Log entry: birefringence, effective hole mass and effective electron mass of crystals that contain oxygen

I calculated the birefringence, effective hole mass and effective electron mass of 13 crystals that contain oxygen with PBEsol in VASP, and the table below lists the results.

```
crystal            structure  birefringence, extraordinary less ordinary index  hole mass (mₑ)  electron mass (mₑ)
LaScAl2O6                R32                                            -0.046             1.0               2.071
NaTi2BiO6                 R3                                            -0.210             2.1               1.548
K2TeO3                   P-3                                            -0.065             2.1               1.155
LaOF                  P4/nmm                                            -0.097             2.4               0.988
CsBe2BO3F2               R32                                            -0.066             2.5               0.503
MgP2O6              P4_2/mnm                                             0.047             1.6               0.473
K7NaO4                 P-43m                                             0.000             4.0               0.387
YbYAl2O6               P-3m1                                            -0.046             1.1               0.385
Mg4SiGeO8              F-43m                                             0.000             2.1               0.358
TaAgO3      cubic perovskite                                             0.000             1.6               0.323
GeO2                I4_1/amd                                             0.012             2.3               0.266
Mg4SeO3                Pm-3m                                             0.000             0.6               0.255
In2Ge2O7               Fd-3m                                             0.000             1.8               0.186
```

I see a tendency for the effective electron mass to be smaller where the birefringence is higher. MgP2O6 and TaAgO3 do not fit the trend: birefringence 0.047 against 0.000, yet effective electron mass 0.473 mₑ against 0.323 mₑ, so the effective electron mass of MgP2O6 is larger. LaScAl2O6 and LaOF likewise do not fit. I get a higher birefringence for LaScAl2O6 (-0.046) than for LaOF (-0.097), and still the effective electron mass of LaScAl2O6 (2.071 mₑ) is larger than that of LaOF (0.988 mₑ). Averaged over the 3 crystals that contain magnesium, the birefringence is 0.016. For the rest it is -0.052.